# Table of maximum zone-centre phonon frequency without LO shift, lattice parameter a and band gap for crystals of space group I4_1md that contain silicon

This table covers 7 crystals of space group I4_1md that contain silicon. For each of them it gives the maximum zone-centre phonon frequency without LO shift, lattice parameter a and band gap. The values come from PBEsol calculations run in the unnamed code.

```
crystal  max. phonon at Γ, no LO shift (cm⁻¹)   a (Å)  band gap (eV)
WSiO4                                   910.3  6.1165            0.3
TiMoSi                                  412.4  4.9138            0.0
TiSiO4                                  872.4  6.1776            1.6
TiSiN                                   659.4  4.1641            0.0
VSiO4                                   853.8  6.0463            0.3
SiGeO4                                  878.3  6.0988            3.0
SnSiO4                                  853.6  6.3810            2.4
```

Crystals with a larger band gap mostly have a larger lattice parameter a as well. Compare SiGeO4 with TiSiO4. SiGeO4 has the larger band gap of the two, 3.0 eV against 1.6 eV. Its lattice parameter a is still smaller, 6.0988 Å against 6.1776 Å. This pair is an exception. Band gaps calculated with PBEsol are usually smaller than measured ones.